### Results on effective electron mass and mean nearest-neighbour distance for crystals of space group P2_1/m

The table below lists the effective electron mass and mean nearest-neighbour distance of 10 crystals of space group P2_1/m, as calculated with rev-vdW-DF2 in Quantum ESPRESSO 7.5.

| crystal | electron mass (mₑ) | mean nearest-neighbour distance (Å) |
|---|---|---|
| GeBiSbTe4 | 0.12 | 2.9886 |
| Ge4Te2SeS | 0.18 | 2.6654 |
| Sn2SeS | 0.20 | 2.7038 |
| GeSnSeS | 0.22 | 2.5605 |
| Ge2TeSe | 0.22 | 2.6831 |
| Ge2SeS | 0.26 | 2.4943 |
| Ge4TeSe3 | 0.27 | 2.5906 |
| AgCSN | 0.58 | 1.6059 |
| HfS3 | 0.64 | 2.3492 |
| SrSnO2 | 0.95 | 2.1554 |

Of the crystals in the table, SrSnO2 has the largest effective electron mass, at 0.95 mₑ, and GeBiSbTe4 the smallest, at 0.12 mₑ. Crystals with a larger mean nearest-neighbour distance tend to have a smaller effective electron mass, although the relation is not strict. One departure from the trend concerns Sn2SeS and Ge4Te2SeS. With a mean nearest-neighbour distance of 2.7038 Å, Sn2SeS lies above Ge4Te2SeS at 2.6654 Å, but its effective electron mass, 0.20 mₑ, is larger than that of Ge4Te2SeS, 0.18 mₑ. Averaged over the 6 crystals that contain germanium, the effective electron mass is 0.21 mₑ. For the remaining crystals the mean is 0.59 mₑ.